Calculated values of the density and mean nearest-neighbour distance for 9 crystals of three elements are summarized below. The calculations used LDA as implemented in VASP 6.6.1. The column for the mean atomic mass is derived from the formula rather than from the calculations. It is known that LDA usually gives slightly too small volumes and, as a result, slightly too high densities.

| crystal | density (g/cm³) | mean atomic mass (u) | mean nearest-neighbour distance (Å) |
|---|---|---|---|
| TaSeS (P-6m2) | 8.197 | 97.3 | 2.5119 |
| InPd6Pb (P4/mmm) | 12.723 | 120.1 | 2.7844 |
| Al2CuAg (P4mm) | 6.465 | 56.3 | 2.6358 |
| MgVN2 (P3m1) | 4.289 | 25.8 | 1.9753 |
| ZrHfSe4 (P-4m2) | 7.164 | 97.6 | 2.6444 |
| Ga2TeSe (P-6m2) | 5.474 | 86.5 | 2.4753 |
| TaMoC2 (P4/mmm) | 11.958 | 75.2 | 2.1850 |
| V2AlO4 (spinel) | 4.918 | 27.6 | 1.8162 |
| CeZrNi4 (F-43m) | 9.408 | 77.7 | 2.5767 |

Among these crystals, InPd6Pb has the largest mean nearest-neighbour distance, 2.7844 Å, and V2AlO4 the smallest, 1.8162 Å. Crystals with a higher mean atomic mass tend to have a larger mean nearest-neighbour distance as well, although the trend is not strict. An example that departs from the trend is Ga2TeSe. Its mean atomic mass of 86.5 u lies above the 56.3 u of Al2CuAg, yet its mean nearest-neighbour distance is smaller: 2.4753 Å against 2.6358 Å.